Table of formation energy and density for crystals that contain sulfur

Listed below are the formation energy and density of 10 crystals that contain sulfur. All values were calculated with PBEsol using VASP.

| crystal | structure | formation energy (eV/atom) | density (g/cm³) |
|---|---|---|---|
| Al2Ga2Bi2S9 | Pbam | −0.63 | 4.37 |
| Mg3Ag2P2S | P4/mmm | −0.51 | 4.51 |
| GaSbTe2S | Pm | −0.19 | 5.63 |
| TiVW2S8 | Cmm2 | −0.75 | 5.55 |
| Ti2S2O | P-6m2 | −1.92 | 3.87 |
| Zn5Se2S3 | Cm | −0.75 | 4.71 |
| InCu6AuS4 | R-3 | 0.03 | 7.07 |
| ZrTi3S5O3 | Amm2 | −1.88 | 3.60 |
| Mg5ZnS6 | C2/m | −1.33 | 3.07 |
| BiTeS | C2/m | −0.23 | 6.87 |

A tendency is seen for the formation energy to be higher in crystals whose density is higher. TiVW2S8 does not follow this tendency. Compared with Mg3Ag2P2S, it has the higher density (5.55 g/cm³ against 4.51 g/cm³), but the lower formation energy (−0.75 eV/atom against −0.51 eV/atom). Among the crystals listed, the density is highest for InCu6AuS4 at 7.07 g/cm³ and lowest for Mg5ZnS6 at 3.07 g/cm³.